For 15 films with (11-20) faces, the mean nearest-neighbour distance and surface energy were obtained from PET-MAD-S 1.6 calculations carried out in UPET 0.3.1, and the results are compiled below.

| crystal | crystal structure | film | mean nearest-neighbour distance (Å) | surface energy (J/m²) |
|---|---|---|---|---|
| AlGaPN(11-20) | R3m | 5.1 Å | 1.92 | 0.796 |
| Si3C(11-20) | R3m | 8.2 Å | 1.98 | 1.001 |
| SrCdF4(11-20) | R-3m | 7.9 Å | 2.30 | 0.585 |
| BeSnAs2(11-20) | R3m | 7.9 Å | 2.34 | 0.726 |
| ZnSiSbAs(11-20) | R3m | 4.1 Å | 2.36 | 0.581 |
| MoP(11-20) | P6_3/mmc | 6.4 Å | 2.38 | 2.223 |
| WSi2(11-20) | P6_222 | 3.1 Å | 2.42 | 2.208 |
| Al3Ga2As5(11-20) | R3m | 8.1 Å | 2.43 | 0.778 |
| GaInSbP(11-20) | R3m | 4.3 Å | 2.45 | 0.335 |
| Zn4CdTeSe4(11-20) | R3m | 8.2 Å | 2.45 | 0.302 |
| Ga2SbAs(11-20) | R3m | 8.5 Å | 2.49 | 0.563 |
| Ga3InSb2As2(11-20) | P3m1 | 10.7 Å | 2.53 | 0.400 |
| Mg2Cd2TeSe3(11-20) | P3m1 | 8.8 Å | 2.59 | 0.344 |
| Li4CuAuSb2(11-20) | R3m | 4.5 Å | 2.62 | 0.499 |
| In2SbAs(11-20) | R3m | 6.6 Å | 2.68 | 0.526 |

The mean nearest-neighbour distances range from 1.92 Å for AlGaPN(11-20) to 2.68 Å for In2SbAs(11-20). A larger mean nearest-neighbour distance is generally accompanied by a lower surface energy, although the trend is not strict. This tendency is not followed by In2SbAs(11-20) and Zn4CdTeSe4(11-20). Although the mean nearest-neighbour distance of In2SbAs(11-20) is larger (2.68 Å against 2.45 Å), its surface energy of 0.526 J/m² is higher than the 0.302 J/m² of Zn4CdTeSe4(11-20). Although the mean nearest-neighbour distances of WSi2(11-20) and Zn4CdTeSe4(11-20) are almost equal, at 2.42 Å and 2.45 Å, their surface energies differ markedly, at 2.208 J/m² and 0.302 J/m².